This table lists the volume per atom, density and formation energy of 14 crystals of space group Cm that contain silicon. The values were calculated with r2SCAN in the unnamed code. The mean atomic mass depends only on the chemical formula. It is therefore not a calculated property.

| crystal | volume per atom (Å³) | density (g/cm³) | formation energy (eV/atom) | mean atomic mass (u) |
|---|---|---|---|---|
| TiSi3C4 | 10.34 | 3.617 | 0.41 | 22.52 |
| Si3Ge2C7 | 11.33 | 3.832 | 0.57 | 26.13 |
| Co3NiRuSi10 | 13.04 | 5.243 | -0.39 | 41.16 |
| ZrTi2NbSi8 | 14.96 | 4.666 | -0.53 | 42.05 |
| SiSnC2 | 12.89 | 5.502 | 0.21 | 42.70 |
| SiGe6C5 | 13.34 | 5.433 | 0.71 | 43.66 |
| TiNbSiGe | 15.77 | 6.357 | -0.42 | 60.37 |
| Cu2HgSiSeS3 | 19.99 | 5.512 | -0.47 | 66.36 |
| SiSn6C5 | 18.64 | 5.943 | 0.92 | 66.70 |
| Si5GeSnPb | 24.19 | 4.624 | 0.20 | 67.37 |
| Ni3Pd2Ir3Si8 | 13.55 | 9.116 | -0.60 | 74.39 |
| HfSi2Ge3 | 20.67 | 6.061 | 0.15 | 75.42 |
| Cd2Cu4Si2Te3Se5 | 24.90 | 5.472 | -0.27 | 82.05 |
| SiPb6C5 | 21.87 | 8.425 | 1.08 | 110.94 |

The formation energy ranges from -0.60 eV/atom for Ni3Pd2Ir3Si8 to 1.08 eV/atom for SiPb6C5. I could not find a clear trend between the formation energy and the density in this table. I split the table into two groups. The 6 crystals that contain carbon have a mean formation energy of 0.65 eV/atom. For the rest, the mean is -0.29 eV/atom.